Below: energy above the bulk and electron affinity for 13 single layers that contain tellurium, as calculated with PBE+D3(BJ) in VASP.

| crystal | energy above the bulk (J/m²) | electron affinity (eV) |
|---|---|---|
| AlInTe3 | 0.34 | 4.833 |
| CdMoTeO6 | 0.52 | 4.798 |
| In2Te5 | 0.39 | 3.888 |
| GaIn5Te3Se3 | 0.30 | 4.099 |
| Bi2Sb4Te9 | 0.45 | 4.224 |
| NaSbTeSe | 0.55 | 4.232 |
| Bi5SbTe9 | 0.45 | 4.283 |
| BiSb3Te5Se | 0.45 | 4.284 |
| MoTe2 | 0.58 | 3.640 |
| BiSb5Te6Se3 | 0.43 | 4.287 |
| GaGeTe | 0.32 | 4.070 |
| As2Te3 | 0.56 | 4.048 |
| Ga3In3Te2Se4 | 0.31 | 4.041 |

Comparing the electron affinity with the energy above the bulk gave no clear pattern for this set. The electron affinity ranged from 3.640 eV for MoTe2 up to 4.833 eV for AlInTe3. The electron affinity of GaGeTe (4.070 eV) was close to that of As2Te3 (4.048 eV). Their energy above the bulk still differed clearly, at 0.32 J/m² against 0.56 J/m².